This table collects calculated band gap and effective electron mass for 9 crystals that contain caesium, obtained with r2SCAN in GPAW 26.7.0. Mean atomic masses are taken from the formulas, while all other values are calculated.

```json
[
  {"crystal": "Cs2CaV4O12", "structure": "P4/mmm", "band gap (eV)": 2.8, "mean atomic mass (u)": 37, "electron mass (mₑ)": 2.24},
  {"crystal": "Cs3Bi2AsF18", "structure": "P-3", "band gap (eV)": 3.8, "mean atomic mass (u)": 51, "electron mass (mₑ)": 1.71},
  {"crystal": "Cs3AgS", "structure": "P6_3/mmc", "band gap (eV)": 1.9, "mean atomic mass (u)": 108, "electron mass (mₑ)": 0.58},
  {"crystal": "CsAlSiO4", "structure": "P6_3", "band gap (eV)": 5.4, "mean atomic mass (u)": 36, "electron mass (mₑ)": 0.44},
  {"crystal": "Cs2O", "structure": "R-3m", "band gap (eV)": 1.3, "mean atomic mass (u)": 94, "electron mass (mₑ)": 0.39},
  {"crystal": "CsAuSe", "structure": "Cmcm", "band gap (eV)": 2.1, "mean atomic mass (u)": 136, "electron mass (mₑ)": 0.37},
  {"crystal": "CsPbIF2", "structure": "P4/mmm", "band gap (eV)": 2.4, "mean atomic mass (u)": 101, "electron mass (mₑ)": 0.24},
  {"crystal": "CsGeBrCl2", "structure": "Cm", "band gap (eV)": 1.6, "mean atomic mass (u)": 71, "electron mass (mₑ)": 0.22},
  {"crystal": "CsSnP", "structure": "P6_3mc", "band gap (eV)": 0.8, "mean atomic mass (u)": 94, "electron mass (mₑ)": 0.16}
]
```

In this table, effective electron mass and band gap tend to rise together. The tendency does not hold for Cs2CaV4O12 and CsAlSiO4. With 2.24 mₑ against 0.44 mₑ, Cs2CaV4O12 leads in effective electron mass, while its band gap of 2.8 eV is smaller than the 5.4 eV of CsAlSiO4. The tendency also fails for Cs3AgS relative to CsPbIF2: despite a larger effective electron mass (0.58 mₑ against 0.24 mₑ), Cs3AgS shows a smaller band gap, namely 1.9 eV against 2.4 eV. Of all entries, CsAlSiO4 has the largest band gap, 5.4 eV, and CsSnP the smallest, 0.8 eV.